### Maximum atomic spin moment and maximum gap near the Fermi level of point defects in crystals that contain silicon

This table holds the calculated maximum atomic spin moment and maximum gap near the Fermi level of 8 point defects in crystals that contain silicon. The calculations were done in SIESTA 5.4.2 at the PBE+D3 level. For the geometry, we used structures that had already been relaxed with PBEsol.

```
crystal     crystal structure                                      defect  max. spin moment of an atom (μB)  max. gap near the Fermi level (eV)
La2Si3N4O3            P-42_1m                                     8.33% B                              0.18                               2.491
SnSiO4                   Cmmm                   N-doped, cell of 24 atoms                              0.74                               1.089
SiGe5N8                 F-43m                  Ga-doped, cell of 28 atoms                              0.12                               1.968
Si3Ge3N8                   C2  Si vacancy (site 1 of 2), cell of 27 atoms                              0.63                               2.160
MgZnSiO4           I2_12_12_1                Zn vacancy, cell of 27 atoms                              0.31                               3.713
ZnCdSiO4           I2_12_12_1                  In-doped, cell of 28 atoms                              0.22                               1.709
Mg2SiGeN4                  Pc                  In-doped, cell of 32 atoms                              0.15                               3.098
Si3N4                  P6_3/m                Si vacancy, cell of 27 atoms                              0.91                               3.342
```

Knowing the maximum atomic spin moment of a crystal here does not tell you much about its maximum gap near the Fermi level. The Zn vacancy in MgZnSiO4 has the largest maximum gap near the Fermi level of all entries (3.713 eV), while N-doped SnSiO4 has the smallest (1.089 eV).